### Young's modulus and lattice parameter c for a set of crystals of space group P312

Calculations with PBEsol in VASP give the Young's modulus and lattice parameter c of the 11 crystals of space group P312 listed here. Whether every one of these crystals can actually be made is not something these calculations reveal. Some are known only on paper.

| crystal | Young's modulus (GPa) | c (Å) |
|---|---|---|
| LiMgAlF6 | 138.2 | 4.3917 |
| LiZnAlF6 | 122.4 | 4.4088 |
| GaBiSO6 | 188.1 | 4.8984 |
| GaBiSeO6 | 176.9 | 4.9589 |
| GaBiTeO6 | 168.6 | 4.9899 |
| SrMnWO6 | 121.4 | 5.3458 |
| SrBiSbO6 | 107.5 | 5.3566 |
| BaNaVF6 | 50.5 | 5.3701 |
| SrPtTeO6 | 120.2 | 5.3727 |
| CdSnPbCl6 | 28.6 | 5.9695 |
| CaSnPbCl6 | 26.3 | 6.0605 |

The Young's modulus and the lattice parameter c broadly move in opposite directions: where the Young's modulus is higher, the lattice parameter c is mostly smaller. GaBiSO6 and LiMgAlF6 go against this tendency. The Young's modulus of GaBiSO6 is higher (188.1 GPa against 138.2 GPa), while its lattice parameter c is larger: 4.8984 Å against 4.3917 Å. The 3 crystals that contain gallium have a mean Young's modulus of 177.9 GPa, compared with 89.4 GPa for the others. Along GaBiSO6 188.1 GPa, GaBiSeO6 176.9 GPa, GaBiTeO6 168.6 GPa, one element changes down a single group, and each step brings a smaller value of the Young's modulus.